# A table of minimum direct gaps for crystals that contain aluminium

Here we look at 19 crystals that contain aluminium. Their minimum direct gaps were calculated with r2SCAN+D3(BJ), using VASP, and are given in the table. For the crystal structures we relied on a previous relaxation done with PBE. We did not need any calculation for the mean atomic mass, because it comes straight from the formula.

\begin{tabular}{lrrr}
\hline
crystal & structure & minimum direct gap (eV) & mean atomic mass (u) \\
\hline
AlB5N6 & P3m1 & 5.2 & 13.76 \\
Al2AsP & P3m1 & 2.4 & 39.96 \\
AlGa2InO6 & Cm & 2.8 & 37.72 \\
AlAs & wurtzite & 2.2 & 50.95 \\
AlInSbAs & Pmm2 & 0.4 & 84.62 \\
AlInSe3 & R3c & 0.7 & 75.74 \\
Al2B3Sb5 & I-4m2 & 0.2 & 69.52 \\
Al2In3Sb5 & I-4m2 & 0.5 & 100.72 \\
Al4GaP5 & I-4 & 2.4 & 33.25 \\
Al2Ga3InN6 & Cm & 2.1 & 38.50 \\
AlIn2AsP2 & P3m1 & 1.3 & 65.58 \\
Al4GaSb5 & I-4 & 1.4 & 78.65 \\
AlGa2Sb3 & Imm2 & 0.6 & 88.62 \\
AlGaIn2O6 & R3 & 2.6 & 42.23 \\
Al2Ga3Sb5 & I-4m2 & 0.6 & 87.19 \\
Al3GaSb3As & R3m & 0.5 & 73.86 \\
Al2Ga3SbN6 & Cm & 0.7 & 39.08 \\
AlInAsP & Pmm2 & 1.4 & 61.92 \\
Al4SbAs3 & Cm & 1.4 & 56.81 \\
\hline
\end{tabular}

AlB5N6 comes out with the largest minimum direct gap in the table, 5.2 eV, while Al2B3Sb5 has the smallest, 0.2 eV. Most of the time, the crystals whose minimum direct gap is larger are the ones whose mean atomic mass is lower. This does not hold for AlGa2Sb3 and Al2B3Sb5, though: the minimum direct gap of AlGa2Sb3 is larger (0.6 eV compared with 0.2 eV), yet its mean atomic mass is higher than that of Al2B3Sb5 (88.62 u compared with 69.52 u). On average, the minimum direct gap is 0.7 eV for the 9 crystals that contain antimony and 2.3 eV for the rest.